## Calculated electron affinity and ionisation energy for films that contain phosphorus

This table gives calculated electron affinity and ionisation energy for 7 films that contain phosphorus. All values come from WC calculations that we run in SIESTA. The calculations use crystal structures that we relax beforehand with PBEsol.

```
crystal            crystal structure    film  electron affinity (eV)  ionisation energy (eV)
AlGa4AsP4(11-20)                 R3m   7.8 Å                    4.16                   5.282
Al4GaAs2P3(11-20)                R3m   7.9 Å                    4.27                   5.393
Nb2AsP(010)                     Imm2   3.4 Å                    4.80                   4.858
In3SbAsP(010)                     Cm   6.5 Å                    4.45                   4.816
Ga5As4P(11-20)                   R3m   6.0 Å                    4.79                   5.014
LiCoPO4(100)                     I-4   4.8 Å                    4.85                   5.280
Li3AgPCl(11-20)                  R3m  10.6 Å                    2.77                   4.251
```

Al4GaAs2P3(11-20) has the highest ionisation energy in the table (5.393 eV), and Li3AgPCl(11-20) has the lowest ionisation energy (4.251 eV). The electron affinity does not follow the ionisation energy in any clear way here. If we split the table, the 3 crystals that contain gallium reach a mean ionisation energy of 5.230 eV, and the rest reach 4.801 eV.